Table of elastic constant C44, mean nearest-neighbour distance and elastic constant C12 for crystals that contain indium

This table holds elastic constant C44, mean nearest-neighbour distance and elastic constant C12 for 15 crystals that contain indium. The values come from PET-MAD-S 1.6 calculations run in UPET.

```
crystal	C44 (GPa)	mean nearest-neighbour distance (Å)	C12 (GPa)
CuInS2 (P-4m2)	33.46	2.36	38
AlIn4Sb5 (R3m)	19.97	2.78	30
AlGaIn4Sb6 (P3m1)	17.82	2.74	32
In4Sb3N (P-4m2)	28.49	2.61	36
GaInS3 (P6_3/mmc)	39.82	2.46	82
InPt6P (P4/mmm)	50.55	2.74	188
Al5In2BN8 (P3m1)	71.27	1.85	259
YIn4N5 (R-3m)	86.55	2.34	113
YAlIn2N4 (P3m1)	33.91	2.07	98
SrIn2 (P6/mmm)	25.35	3.09	19
In4AsN3 (P-43m)	56.43	2.26	88
InB2P3 (R3)	53.66	2.07	56
AlGa4InAs6 (P3m1)	30.11	2.47	42
LiIn2Cu (F-43m)	11.96	2.88	62
AlInB2N4 (R3m)	75.31	1.68	255
```

There is a tendency for the mean nearest-neighbour distance to be smaller in crystals whose elastic constant C44 is higher. InPt6P and CuInS2 go against this. The elastic constant C44 is 50.55 GPa for InPt6P and 33.46 GPa for CuInS2, while the mean nearest-neighbour distance is 2.74 Å for InPt6P and 2.36 Å for CuInS2, so InPt6P has the larger mean nearest-neighbour distance despite its higher elastic constant C44. Not all of the crystals listed here are necessarily possible to make, and calculations of this kind cannot tell. Some exist only on paper.